**Computed maximum gap near the Fermi level and outward shift of the neighbours across arsenic vacancies**

This table collects 10 arsenic vacancies. Their maximum gap near the Fermi level and outward shift of the neighbours were calculated with VASP 6.6.1 at the r2SCAN level.

| crystal | crystal structure | defect | max. gap near the Fermi level (eV) | mean outward shift of neighbours (Å) |
|---|---|---|---|---|
| AlGa2As3 | Cmc2_1 | As vacancy (next to 2 Al and 2 Ga), cell of 35 atoms | 0.53 | -0.230 |
| Al5GaAs6 | Cm | As vacancy (site 4 of 6), cell of 35 atoms | 0.66 | -0.140 |
| BAs | – | As vacancy, sheet, cell of 31 atoms | 0.58 | -0.311 |
| MgSiAs2 | I-42d | As vacancy, cell of 31 atoms | 0.40 | -0.191 |
| GeAsSe | – | As vacancy, sheet, cell of 23 atoms | 0.94 | -0.011 |
| Al2AsP | P-4m2 | As vacancy, cell of 31 atoms | 0.45 | -0.243 |
| AlInAsP | P3m1 | As vacancy (site 3 of 3), cell of 35 atoms | 0.33 | -0.224 |
| GaAs | zinc blende | As vacancy, cell of 31 atoms | 0.75 | -0.203 |
| B2AsP | P-4m2 | As vacancy, cell of 31 atoms | 0.43 | 0.077 |
| Al3SbAs2 | I-4m2 | As vacancy, cell of 53 atoms | 0.48 | -0.165 |

If you sort by outward shift of the neighbours, the As vacancy in B2AsP comes out on top with 0.077 Å, while the As vacancy in BAs sits at the bottom with -0.311 Å. The outward shift of the neighbours does not follow the maximum gap near the Fermi level in any obvious pattern within this set.